Computed outward shift of the neighbours and maximum shift of a host atom of zinc vacancies in crystals that contain oxygen

The table lists 7 zinc vacancies in crystals that contain oxygen. For each, it gives the outward shift of the neighbours and maximum shift of a host atom. The values were calculated with PBEsol in the unnamed code.

| crystal | crystal structure | defect | mean outward shift of neighbours (Å) | max. shift of a host atom (Å) |
|---|---|---|---|---|
| Zn3GaInO6 | R3m | Zn vacancy (site 2 of 3), cell of 32 atoms | 0.300 | 0.364 |
| MgZn5Cd2O8 | P3m1 | Zn vacancy (site 3 of 5), cell of 47 atoms | 0.288 | 0.300 |
| ZnCdO2 | Pmn2_1 | Zn vacancy, cell of 31 atoms | 0.237 | 0.316 |
| Zn2CdO3 | P3m1 | Zn vacancy (site 3 of 4), cell of 47 atoms | 0.170 | 0.181 |
| ZnIn2O4 | spinel | Zn vacancy, cell of 27 atoms | 0.158 | 0.158 |
| Zn5CdO6 | P3m1 | Zn vacancy (site 3 of 5), cell of 47 atoms | 0.158 | 0.185 |
| ZnSiO3 | C2/m | Zn vacancy, cell of 29 atoms | 0.118 | 0.252 |

The largest outward shift of the neighbours belonged to the Zn vacancy in Zn3GaInO6. It came to 0.300 Å. The smallest belonged to the Zn vacancy in ZnSiO3, at 0.118 Å. Outward shift of the neighbours and maximum shift of a host atom tended to rise together. A larger outward shift of the neighbours usually came with a larger maximum shift of a host atom. An exception appeared with the Zn vacancy in Zn2CdO3. Its outward shift of the neighbours of 0.170 Å exceeded the 0.118 Å of the Zn vacancy in ZnSiO3. Its maximum shift of a host atom of 0.181 Å was nonetheless smaller than that of the Zn vacancy in ZnSiO3, which was 0.252 Å.